This table covers 6 crystals of space group R-3m. The columns give band gaps, calculated with revPBE in ABINIT. These calculations start from structures relaxed with another method, PBE. The mean atomic mass comes from the formula, not from the calculations.

| crystal | mean atomic mass (u) | band gap (eV) |
|---|---|---|
| Ru3Mo2 | 99.0 | 0.0 |
| CsLuS2 | 93.0 | 2.3 |
| Mg3Zn2O5 | 28.4 | 2.4 |
| NaLuS2 | 65.5 | 2.4 |
| KLuS2 | 69.5 | 2.5 |
| MgZnO2 | 30.4 | 2.6 |

Crystals with a higher mean atomic mass mostly have a smaller band gap. KLuS2 and Mg3Zn2O5 break the trend. The mean atomic mass is higher for KLuS2 (69.5 u) than for Mg3Zn2O5 (28.4 u). The band gap is larger for KLuS2 (2.5 eV) than for Mg3Zn2O5 (2.4 eV). The band gap is largest for MgZnO2 (2.6 eV) and smallest for Ru3Mo2 (0.0 eV). Band gaps calculated with revPBE are usually smaller than measured ones.